Listed here are 9 films with (100) faces with their surface energy, work function and density of states near the Fermi level. The values come from calculations with r2SCAN+D3(BJ), run in the unnamed plane-wave code.

\begin{tabular}{lrrrrr}
\hline
crystal & crystal structure & film & surface energy (J/m²) & work function (eV) & DOS within 0.2 eV of the Fermi level (states/eV per atom) \\
\hline
Mg3RuC4(100) & Immm & 6.8 Å & 1.56 & 3.5 & 0.36 \\
Sr2Cu3O5(100) & Cmmm & 7.8 Å & 1.26 & 4.3 & 0.72 \\
Zr2SiGe(100) & Pmn2\_1 & 11.5 Å & 2.04 & 3.5 & 0.41 \\
BaCu2As2(100) & I4/mmm & 10.5 Å & 1.07 & 3.9 & 0.52 \\
ZrAl3(100) & I4/mmm & 8.0 Å & 2.08 & 4.3 & 0.47 \\
TiSi2(100) & Fddd & 9.5 Å & 2.60 & 4.0 & 0.48 \\
Cu2PS4(100) & I-42m & 13.3 Å & 0.53 & 6.0 & 0.86 \\
IrO2(100) & P4\_2/mnm & 11.4 Å & 2.65 & 6.1 & 0.72 \\
Li2Mg(100) & Cmcm & 9.8 Å & 0.74 & 3.5 & 0.51 \\
\hline
\end{tabular}

Between Mg3RuC4(100), at 0.36 states/eV per atom, and Cu2PS4(100), at 0.86 states/eV per atom, lie all other densities of states near the Fermi level of the table. The work function and the density of states near the Fermi level mostly rise together in this table. Compared with BaCu2As2(100), ZrAl3(100) has a larger work function, 4.3 eV against 3.9 eV. Even so, its density of states near the Fermi level of 0.47 states/eV per atom is lower than that of BaCu2As2(100), 0.52 states/eV per atom.